The table lists Young's modulus and longitudinal speed of sound for 12 crystals that contain arsenic, calculated with SevenNet-l3i5 in SevenNet.

```
crystal	structure	Young's modulus (GPa)	longitudinal speed of sound (km/s)
Sc3AgAs2Se2	P-4m2	23.1	3.71
AlInBiAs	R3m	39.1	3.30
TaNbAsP	Imm2	236.4	5.79
Al5GaSbAs5	Pm	75.2	5.04
Li6NbAsO8	P2	123.8	6.36
MgGeAs2	Pna2_1	46.3	4.41
MgCdPb2As4	I-4	35.2	3.38
Li6AsPO8	P23	92.2	6.37
Al4AsP3	Amm2	99.8	7.06
AlB2As3	Imm2	109.9	5.35
B4AsP3	Amm2	167.0	7.83
Ga2SbAs	P3m1	57.1	3.76
```

- Of all entries, TaNbAsP has the highest Young's modulus and Sc3AgAs2Se2 the lowest Young's modulus, at 236.4 GPa and 23.1 GPa.
- On the whole, the Young's modulus is higher where the longitudinal speed of sound is higher.
- Compared with TaNbAsP, Al4AsP3 has the higher longitudinal speed of sound (7.06 km/s against 5.79 km/s), yet its Young's modulus of 99.8 GPa is lower than the 236.4 GPa of TaNbAsP.
- For the 4 crystals that contain phosphorus, the Young's modulus averages 148.8 GPa. The remaining crystals average 63.7 GPa.